## Results of a calculation of maximum atomic spin moment and maximum gap near the Fermi level for point defects in crystals that contain aluminium

We calculated the maximum atomic spin moment and maximum gap near the Fermi level of 10 point defects in crystals that contain aluminium with r2SCAN as implemented in VASP, and the table that follows reports the values obtained.

```
crystal    crystal structure                                      defect  max. spin moment of an atom (μB)  max. gap near the Fermi level (eV)
YAlO3                   Pnma                  Zn-doped, cell of 40 atoms                               0.2                               5.902
AlCuO2              P6_3/mmc                   P-doped, cell of 32 atoms                               0.3                               1.424
Mg3Al2O6                 R3m  Mg vacancy (site 2 of 3), cell of 43 atoms                               0.5                               3.362
AlAgTe2                I-42d                  Ge-doped, cell of 40 atoms                               0.1                               0.744
Al3GaO6                   Cm                   N-doped, cell of 40 atoms                               0.5                               3.123
AlBN2                    R3m                  Zn-doped, cell of 28 atoms                               0.1                               3.528
Al2O3                   R-3c            H interstitial, cell of 41 atoms                               0.4                               3.109
AlAgO2                  R-3m                   P-doped, cell of 52 atoms                               0.3                               0.762
Zn3Al2Se6                 R3                  Sn-doped, cell of 44 atoms                               0.2                               0.837
InAlN2                 I-42d                In vacancy, cell of 31 atoms                               0.2                               0.447
```

In the present set, the maximum gap near the Fermi level varies without any clear dependence on the maximum atomic spin moment.